The table lists the density and volume per atom of 13 crystals of three elements, calculated with PET-MAD-S 1.6 in UPET. No calculation is involved in the mean atomic mass, which follows from the composition given by the formula.

| crystal | structure | mean atomic mass (u) | density (g/cm³) | volume per atom (Å³) |
|---|---|---|---|---|
| Al3As2P | Cc | 43.63 | 3.278 | 22.102 |
| CuSbS2 | Pnma | 62.36 | 4.946 | 20.934 |
| AlGaW6 | Pm-3 | 149.97 | 16.204 | 15.368 |
| InAgCl2 | R-3m | 73.40 | 4.694 | 25.962 |
| TiTa2C3 | Immm | 74.30 | 11.423 | 10.801 |
| CuAg5Sn6 | R-3 | 109.60 | 8.085 | 22.508 |
| ZrNbN2 | Fd-3m | 53.04 | 7.671 | 11.480 |
| Al2PN | P3m1 | 24.74 | 2.757 | 14.898 |
| ZnGeO3 | R3c | 37.20 | 6.507 | 9.494 |
| LiGaAu | half-Heusler | 91.21 | 8.193 | 18.487 |
| Mo2As3P | Cm | 74.61 | 7.472 | 16.581 |
| Y3Si6N11 | P4bm | 29.47 | 4.130 | 11.848 |
| BaNaF3 | cubic perovskite | 43.46 | 4.864 | 14.837 |

Crystals with a higher mean atomic mass tend to have a higher density. The tendency does not hold for InAgCl2 and ZnGeO3. The mean atomic mass of InAgCl2, 73.40 u, is higher than that of ZnGeO3, 37.20 u, but its density, 4.694 g/cm³, is lower than the 6.507 g/cm³ of ZnGeO3. Compared with ZnGeO3, InAgCl2 has heavier atoms and nevertheless a lower density. This is explained by the volume per atom, which is 25.962 Å³ for InAgCl2 and 9.494 Å³ for ZnGeO3. In the ratio of mass to volume, the volume difference dominates. Compare InAgCl2 and TiTa2C3. Their mean atomic masses, 73.40 u and 74.30 u, are close, while their densities, 4.694 g/cm³ and 11.423 g/cm³, differ markedly.